Table of effective electron mass and minimum direct gap for crystals that contain oxygen

The table lists the effective electron mass and minimum direct gap of 7 crystals that contain oxygen, as calculated with r2SCAN+D3(BJ) in VASP. The calculations were done on structures that had previously been relaxed with PBE. Unlike the other columns, the mean atomic mass follows directly from the formula.

```
crystal,structure,electron mass (mₑ),mean atomic mass (u),minimum direct gap (eV)
NaHO,Cmcm,0.519,13,3.42
CO2,I-4m2,1.302,15,8.72
Ca2SiCO6,R32,0.706,22,4.56
K2CO3,C2/c,0.595,23,4.31
Ga2SiO5,Pnnm,0.360,31,3.83
AlGa3O6,R3,0.277,33,3.87
AlGaIn2O6,R3,0.242,42,2.59
```

- Among the listed crystals, the effective electron mass is largest for CO2, at 1.302 mₑ, and smallest for AlGaIn2O6, at 0.242 mₑ.
- In general, the minimum direct gap is larger where the effective electron mass is larger.
- An exception is found for NaHO and AlGa3O6: the effective electron mass of NaHO is larger (0.519 mₑ against 0.277 mₑ), yet its minimum direct gap is smaller (3.42 eV against 3.87 eV).
- Averaged over the 3 crystals that contain carbon, the effective electron mass is 0.868 mₑ. For the remaining crystals, the average is 0.350 mₑ.